Table of crystals of space group P3m1 with density, mean nearest-neighbour distance and density of states near the Fermi level

The following table holds density, mean nearest-neighbour distance and density of states near the Fermi level of 8 crystals of space group P3m1, as computed with PBE in VASP.

```
crystal,density (g/cm³),mean nearest-neighbour distance (Å),DOS within 0.2 eV of the Fermi level (states/eV per atom)
Ga2PN,4.7,2.09,0.084
Ga2CO,5.4,1.99,0.132
GaCuSeS,4.7,2.35,0.258
Pt7SiGe,17.3,2.53,0.498
Hf2AlCu,9.9,2.76,0.625
TiCrN2,4.6,1.95,0.668
ZrHfTaO6,9.3,2.18,0.686
AgPt2Ru,15.9,2.73,1.221
```

The density is highest for Pt7SiGe (17.3 g/cm³) and lowest for TiCrN2 (4.6 g/cm³). The table shows the mean nearest-neighbour distance mostly following the density: higher density, larger mean nearest-neighbour distance. Not every pair follows the pattern. For Pt7SiGe and Hf2AlCu, the densities are 17.3 g/cm³ and 9.9 g/cm³, so Pt7SiGe has the higher density, yet the mean nearest-neighbour distances are 2.53 Å and 2.76 Å, and the mean nearest-neighbour distance of Pt7SiGe is the smaller one. For the 3 entries that contain gallium, the mean density comes to 4.9 g/cm³. The other entries give 11.4 g/cm³.